**Density of states near the Fermi level, formation energy and volume per atom in crystals that contain gold from calculations**

For 9 crystals that contain gold, the density of states near the Fermi level, formation energy and volume per atom were calculated with PBEsol. The calculations were done in SIESTA 5.4.2. The table shows the results.

| crystal | DOS within 0.2 eV of the Fermi level (states/eV per atom) | formation energy (eV/atom) | volume per atom (Å³) |
|---|---|---|---|
| TlAuTe2 (I-4m2) | 0.51 | 0.082 | 29.09 |
| Au3AsSe4 (I-42m) | 0.50 | 0.206 | 26.30 |
| Au3Sn2Sb4 (P-3m1) | 0.39 | 0.054 | 26.08 |
| In3Au2Sn (R3m) | 0.35 | −0.176 | 23.72 |
| In2Au (antifluorite) | 0.35 | −0.204 | 23.62 |
| CuAuSn2 (P-3m1) | 0.32 | −0.064 | 20.59 |
| InAu3 (Cu3Au type) | 0.31 | −0.124 | 18.12 |
| Li2AuGe (F-43m) | 0.25 | −0.511 | 14.73 |
| Li2AuSb (F-43m) | 0.07 | −0.537 | 17.49 |

The volume per atom ranges from 14.73 Å³ for Li2AuGe to 29.09 Å³ for TlAuTe2. When the volume per atom is larger, the density of states near the Fermi level is usually higher too. One exception can be seen when Li2AuSb is compared with Li2AuGe. Li2AuSb has the larger volume per atom, 17.49 Å³ against 14.73 Å³. But its density of states near the Fermi level is lower, 0.07 states/eV per atom against 0.25 states/eV per atom.